## Films with (110) faces: mean nearest-neighbour distance and density of states near the Fermi level

The data set covers 20 films with (110) faces. For each crystal it gives mean nearest-neighbour distance and density of states near the Fermi level, calculated with PBE using VASP.

| crystal | crystal structure | film | mean nearest-neighbour distance (Å) | DOS within 0.2 eV of the Fermi level (states/eV per atom) |
|---|---|---|---|---|
| CsRb(110) | CsCl type | 12.2 Å | 5.064 | 1.079 |
| Mg4CdPb(110) | – | 10 Å, Cd at the surface | 2.940 | 0.539 |
| LaMgAlAu(110) | F-43m | 10.2 Å | 2.938 | 0.694 |
| CdAuSb(110) | half-Heusler | 9.4 Å | 2.834 | 0.325 |
| Ta(110) | bcc | 9.4 Å | 2.784 | 1.321 |
| CuAu(110) | P4/mmm | 6.1 Å | 2.706 | 0.317 |
| InP(110) | – | 10 Å, In at the surface | 2.692 | 0.515 |
| TiTaRu2(110) | – | 9 Å, Ru at the surface | 2.632 | 0.732 |
| AlRh(110) | – | 8 Å, Al at the surface | 2.556 | 0.423 |
| ZrTiSi4(110) | F222 | 6.4 Å | 2.504 | 0.531 |
| Ni5Pt2(110) | – | 9 Å, Pt at the surface | 2.477 | 1.735 |
| TiGaCo2(110) | – | 8 Å, Ga at the surface | 2.474 | 0.696 |
| TaCoSb(110) | half-Heusler | 4.2 Å | 2.425 | 0.655 |
| Mn3Si(110) | Fm-3m | 8.0 Å | 2.424 | 0.956 |
| Fe2CoNi(110) | P4/mmm | 8.2 Å | 2.406 | 0.801 |
| NiPdSi(110) | half-Heusler | 9.8 Å | 2.362 | 0.487 |
| ZrHfC2(110) | P4/mmm | 7.0 Å | 2.281 | 0.198 |
| CoMoSi(110) | half-Heusler | 3.9 Å | 2.269 | 1.130 |
| NbC(110) | zinc blende | 3.4 Å | 2.013 | 1.019 |
| Pd2BC2(110) | I4/mmm | 8.2 Å | 1.714 | 0.415 |

The densities of states near the Fermi level and the mean nearest-neighbour distances in this table are not clearly related. The mean nearest-neighbour distance ranges from 1.714 Å for Pd2BC2(110) to 5.064 Å for CsRb(110).